Calculated Poisson's ratio, minimum optical phonon frequency and Young's modulus of crystals that contain zirconium

For 15 crystals that contain zirconium, the table gives the Poisson's ratio, minimum optical phonon frequency and Young's modulus as calculated with MACE-MPA-0 in MACE 0.3.16.

| crystal | structure | Poisson's ratio | min. optical phonon at Γ (cm⁻¹) | Young's modulus (GPa) |
|---|---|---|---|---|
| Zr2Hf3CN4 | Immm | 0.2612 | 103 | 398.20 |
| ZrNbCo4Si4 | C2/m | 0.2686 | 107 | 295.87 |
| Zr2CrN3 | I4/mmm | 0.3002 | 131 | 277.79 |
| ZrIr2MoSi2 | Pmc2_1 | 0.3072 | 89 | 274.88 |
| ZrHfV2N4 | P4/mmm | 0.3092 | 86 | 268.31 |
| ZrIr2MoSi2 | Pmn2_1 | 0.3129 | 79 | 255.73 |
| Zr2Hf3O10 | I4/mmm | 0.3233 | 54 | 254.78 |
| Zr7NiSi8 | Pm | 0.2551 | 65 | 185.85 |
| ZrGeO4 | Pmc2_1 | 0.3049 | 75 | 130.90 |
| ZrSnTe | P4/nmm | 0.2643 | 78 | 123.27 |
| Zr2InB | P6_3/mmc | 0.2989 | 51 | 115.96 |
| Li8ZrSnO8 | Amm2 | 0.2810 | 111 | 101.52 |
| ZrNbGe2O6 | Amm2 | 0.3593 | 73 | 67.89 |
| ZrHf2Sn3N8 | P1 | 0.3681 | 60 | 59.52 |
| ZrSiO4 | F-43m | 0.4259 | 48 | 44.27 |

In most cases, a higher Young's modulus goes together with a higher minimum optical phonon frequency. One departure is seen for ZrIr2MoSi2 (Pmn2_1), whose Young's modulus of 255.73 GPa is higher than the 101.52 GPa of Li8ZrSnO8, while its minimum optical phonon frequency of 79 cm⁻¹ is lower than the 111 cm⁻¹ of Li8ZrSnO8. The table places Zr2Hf3CN4 at one end of the Young's modulus range, with 398.20 GPa, and ZrSiO4 at the other, with 44.27 GPa. Zr2CrN3 and ZrIr2MoSi2 (Pmc2_1) show that a similar Young's modulus (277.79 GPa and 274.88 GPa) can go with clearly different minimum optical phonon frequencies (131 cm⁻¹ and 89 cm⁻¹). For the 3 crystals that contain tin, the mean Young's modulus is 94.77 GPa. For all others it is 214.20 GPa.